### Table of calculated outward shift of the neighbours and maximum shift of a host atom: point defects in crystals that contain silicon

For 11 point defects in crystals that contain silicon, the outward shift of the neighbours and maximum shift of a host atom were calculated with Tersoff, using LAMMPS. The results are given in the table below.

| crystal | crystal structure | defect | mean outward shift of neighbours (Å) | max. shift of a host atom (Å) |
|---|---|---|---|---|
| Si7C | Cm | Si-on-C antisite, −0.75% biaxial strain in the (001) plane, cell of 32 atoms | 0.34 | 0.378 |
| Si5C | I-4m2 | C vacancy, cell of 53 atoms | 0.32 | 0.316 |
| Si3Ge2 | Imm2 | Si vacancy (site 1 of 6), cell of 29 atoms | 0.23 | 0.254 |
| Si11Ge3 | Cm | Ge vacancy (site 2 of 3), cell of 55 atoms | 0.17 | 0.195 |
| Si13Ge3 | R3m | Ge vacancy (site 3 of 3), cell of 31 atoms | 0.14 | 0.155 |
| SiGe5 | P6_3mc | Ge vacancy (site 1 of 5), cell of 35 atoms | 0.12 | 0.124 |
| Si2Ge | Cm | Ge-on-Si antisite (site 2 of 8), cell of 24 atoms | 0.03 | 0.038 |
| SiGe15 | P3m1 | Si-on-Ge antisite (site 4 of 15), cell of 48 atoms | -0.03 | 0.036 |
| Si3C | Fmm2 | C vacancy, cell of 31 atoms | -0.17 | 1.173 |
| Si5C3 | Cm | C vacancy (site 3 of 3), cell of 31 atoms | -0.19 | 1.282 |
| SiO2 | Imma | O vacancy (site 2 of 3), cell of 35 atoms | -0.33 | 0.549 |

Of the crystals in the table, the Si-on-C antisite in Si7C has the largest outward shift of the neighbours, at 0.34 Å, and the O vacancy in SiO2 has the smallest, at -0.33 Å. Knowing the outward shift of the neighbours of a crystal in this table says little about its maximum shift of a host atom.